The data cover 6 crystals of space group P-62m that contain copper. For each one the table gives the density and lattice parameter a. We calculated them with PBEsol, using Quantum ESPRESSO.

| crystal | density (g/cm³) | a (Å) |
|---|---|---|
| V3Cu2TeS6 | 5.213 | 5.381 |
| Cu2Ge | 8.148 | 6.053 |
| ScCuSi | 5.039 | 6.319 |
| MnCuP | 7.287 | 5.964 |
| Co5Cu | 9.443 | 4.264 |
| ZrNiCu | 8.186 | 6.653 |

The largest lattice parameter a belongs to ZrNiCu (6.653 Å). The smallest lattice parameter a belongs to Co5Cu (4.264 Å). In this table, the lattice parameter a says little about the density.